## Computed electron affinity, surface energy, mean nearest-neighbour distance and band gap: films with (11-20) faces

For 6 films with (11-20) faces, electron affinity, surface energy, mean nearest-neighbour distance and band gap were calculated with PBE in the unnamed code and are tabulated below.

```
crystal            crystal structure    film  electron affinity (eV)  surface energy (J/m²)  mean nearest-neighbour distance (Å)  band gap (eV)
Ga2BiSb(11-20)                   R3m   4.5 Å                   3.823                  0.296                                2.682          0.771
Mg4TeSe3(11-20)                  R3m   4.3 Å                   3.240                  0.318                                2.541          2.898
AlGaBAs3(11-20)                 P3m1   7.7 Å                   4.276                  0.458                                2.260          0.804
InTlP2(11-20)                    R3m  10.7 Å                   4.519                  0.481                                2.580          0.532
Al2GaIn2P5(11-20)                R3m   6.0 Å                   4.796                  0.729                                2.396          0.683
La2AlFeO6(11-20)                 R-3   8.3 Å                   4.486                  0.890                                1.992          0.296
```

A higher surface energy mostly goes with a larger electron affinity. One case against the tendency is Mg4TeSe3(11-20) versus Ga2BiSb(11-20): surface energy 0.318 J/m² against 0.296 J/m², but electron affinity 3.240 eV against 3.823 eV, so the electron affinity of Mg4TeSe3(11-20) is smaller.